# Data set on crystals that contain titanium: mean nearest-neighbour distance and formation energy

This section reports the mean nearest-neighbour distance and formation energy of 10 crystals that contain titanium. The values were calculated with VASP 6.6.1, using PBE.

| crystal | structure | mean nearest-neighbour distance (Å) | formation energy (eV/atom) |
|---|---|---|---|
| ZrTi3S6O2 | Amm2 | 2.1790 | −1.61 |
| TiAl2 | I4/mmm | 2.8074 | −0.25 |
| ZrTi3N4 | R-3m | 2.1556 | −1.70 |
| TiCu2Pt | F-43m | 2.6354 | −0.37 |
| TiCo2Mo2Si3 | Cmcm | 2.3450 | −0.57 |
| ZrTiGe2O6 | P4mm | 1.9615 | −2.24 |
| Ti2NiCu | P4/nmm | 2.5607 | −0.23 |
| HfTiMo2S8 | C2/m | 2.4422 | −0.94 |
| Ti6GaBSb | P-6 | 2.5458 | −0.50 |
| TiTaAlC | R3m | 2.3250 | −0.62 |

When the crystals are compared in pairs, the one with the higher formation energy usually also has the larger mean nearest-neighbour distance. This does not hold for TiCo2Mo2Si3 compared with HfTiMo2S8. With a higher formation energy, −0.57 eV/atom versus −0.94 eV/atom, TiCo2Mo2Si3 nonetheless has a smaller mean nearest-neighbour distance, 2.3450 Å versus 2.4422 Å. Whether each of these crystals can be synthesised is not established by such calculations. Some are known only as hypothetical structures.